**Crystals that contain tin: computed maximum atomic spin moment and volume per atom**

For 9 crystals that contain tin we compute the maximum atomic spin moment and volume per atom with PBE in GPAW. The table gives the values.

```
crystal              max. spin moment of an atom (μB)  volume per atom (Å³)
Na2MnSnTe4 (Cm)                                  3.62                29.648
FeCu2SnSe4 (Fmm2)                                3.04                23.623
CoCu2SnSe4 (C2)                                  1.99                23.175
TiCr2Sn6 (C222)                                  2.75                20.996
TiSi2GeSn2C2 (P3m1)                              1.09                18.864
Co2NiSn2S2 (C2/m)                                0.67                16.132
FeRu2Sn (Heusler)                                3.07                15.078
VNi2Sn (Heusler)                                 0.64                13.815
VSnO4 (I4_1md)                                   1.01                11.324
```

Among the crystals, Na2MnSnTe4 reaches the largest maximum atomic spin moment with 3.62 μB, while VNi2Sn shows the smallest maximum atomic spin moment with 0.64 μB. The maximum atomic spin moment and the volume per atom tend to move together: where the maximum atomic spin moment is larger, the volume per atom is usually larger too.

A comparison of FeRu2Sn and CoCu2SnSe4 runs against this tendency. FeRu2Sn has the larger maximum atomic spin moment of the two (3.07 μB against 1.99 μB), while its volume per atom (15.078 Å³) is smaller than that of CoCu2SnSe4 (23.175 Å³). FeCu2SnSe4 and FeRu2Sn have nearly the same maximum atomic spin moment (3.04 μB and 3.07 μB), but clearly different values of the volume per atom (23.623 Å³ and 15.078 Å³). The protocol does not test whether every crystal here can be made. Some are known only from calculations.